Films that contain iron and their calculated net spin moment per atom and density of states near the Fermi level

The following table reports calculated net spin moment per atom and density of states near the Fermi level for 12 films that contain iron. The calculations were made with optB88-vdW, and SIESTA was used throughout. All structures used here were first relaxed with PBEsol.

| crystal | crystal structure | film | net moment per atom (μB) | DOS within 0.2 eV of the Fermi level (states/eV per atom) |
|---|---|---|---|---|
| Fe2CoPd(001) | Cmcm | 8.1 Å | 1.97 | 0.880 |
| Fe3Sn(0001) | – | 8 Å, Sn at the surface | 1.71 | 0.727 |
| ZrFe2Si2(100) | I4/mmm | 3.8 Å | 0.50 | 0.871 |
| FeNiPt2(110) | Pmmm | 6.5 Å | 1.13 | 1.072 |
| FeTe2(001) | Pnnm | 3.8 Å | 0.54 | 1.092 |
| FeNi2(001) | P2/m | 18.1 Å | 1.32 | 0.972 |
| Mn2Fe3(010) | Fmmm | 7.8 Å | 1.81 | 1.371 |
| FeB(001) | Pnma | 7.9 Å | 0.81 | 0.643 |
| MnFeNiPd(110) | P4mm | 3.8 Å | 2.01 | 0.879 |
| Fe6GeSn(0001) | – | 8 Å, Ge at the surface | 1.71 | 0.748 |
| Mn3FeTe4(10-10) | P-3m1 | 7.1 Å | 1.61 | 0.813 |
| Fe2NiPt(110) | Pmmm | 6.3 Å | 1.69 | 0.831 |

Within this set of crystals, the density of states near the Fermi level shows no evident dependence on the net spin moment per atom. Of the crystals in the table, MnFeNiPd(110) has the largest net spin moment per atom, at 2.01 μB, and ZrFe2Si2(100) the smallest, at 0.50 μB. The 3 crystals that contain manganese have a mean net spin moment per atom of 1.81 μB, while the remaining crystals have a mean of 1.26 μB.